For 8 crystals that contain oxygen, the maximum atomic spin moment and density were calculated with PBEsol in Quantum ESPRESSO 7.5, and the table gathers the results.

| crystal | structure | max. spin moment of an atom (μB) | density (g/cm³) |
|---|---|---|---|
| GaFe2O4 | spinel | 3.64 | 5.59 |
| MgCoO2 | Pmn2_1 | 2.35 | 4.14 |
| Ba2MnCdO4 | P4/mmm | 2.33 | 6.18 |
| TaNbCr2O8 | Imm2 | 2.29 | 6.53 |
| CsVMo2O8 | P-3m1 | 1.22 | 3.81 |
| Na2NiO2 | P-3m1 | 0.98 | 3.34 |
| Cu2SiO4 | I4_1/amd | 0.58 | 4.93 |
| TiRuO4 | Pmn2_1 | 0.04 | 5.68 |

No other crystal in the table reaches the density of TaNbCr2O8, 6.53 g/cm³, and none falls below that of Na2NiO2, 3.34 g/cm³. No clear link between density and maximum atomic spin moment emerges from these rows.